This table holds calculated density and formation energy for 21 crystals of space group Fmmm. The method is PBEsol, and the program is VASP 6.6.1. The mean atomic mass is read off the formula. It is not an output of the calculations.

| crystal | density (g/cm³) | mean atomic mass (u) | formation energy (eV/atom) |
|---|---|---|---|
| Hf3Co4Ni2Si6 | 8.976 | 70.47 | -0.833 |
| YIn3As2Br6 | 4.961 | 88.55 | -0.709 |
| NbW2Si6 | 8.468 | 69.90 | -0.494 |
| FeSiGe | 6.728 | 52.19 | -0.264 |
| Ti2Nb2Co3Ru | 8.396 | 69.93 | -0.262 |
| Nb3Al7Ru2 | 6.061 | 55.81 | -0.245 |
| CdPdSi | 8.196 | 82.30 | -0.202 |
| Ti2W5 | 15.356 | 144.99 | -0.036 |
| W6Mo | 18.150 | 171.28 | -0.008 |
| Al3Mo2 | 5.827 | 54.57 | -0.006 |
| W4Mo3 | 15.593 | 146.17 | -0.002 |
| WMo4 | 12.208 | 113.53 | 0.002 |
| Fe2Co | 8.627 | 56.87 | 0.009 |
| Fe4Ni | 8.649 | 56.41 | 0.018 |
| HgBi2 | 11.633 | 206.18 | 0.034 |
| Mn2Cr | 8.368 | 53.96 | 0.049 |
| MnFe2 | 8.619 | 55.54 | 0.054 |
| CoW2 | 17.147 | 142.20 | 0.069 |
| ReW2 | 19.964 | 184.63 | 0.093 |
| MnCo2 | 8.939 | 57.60 | 0.147 |
| ZnCdSi | 6.473 | 68.62 | 0.291 |

The density ranges from 4.961 g/cm³ for YIn3As2Br6 up to 19.964 g/cm³ for ReW2. Crystals with a higher density mostly have a higher mean atomic mass too. YIn3As2Br6 and MnFe2 are one counterexample. The density of MnFe2 (8.619 g/cm³) is higher than that of YIn3As2Br6 (4.961 g/cm³), but the mean atomic mass of MnFe2 (55.54 u) is lower than that of YIn3As2Br6 (88.55 u). Why is YIn3As2Br6 less dense than MnFe2 when its atoms are heavier? Density is mean atomic mass divided by volume per atom, and the volume per atom of YIn3As2Br6 is 29.639 Å³, against 10.701 Å³ for MnFe2. That larger volume decides it. If we group by whether the crystals contain tungsten, the 7 that do average 15.269 g/cm³ in density, and the others 7.889 g/cm³.

Some of these crystals exist only on paper, and calculations like these do not tell whether all of them can be made.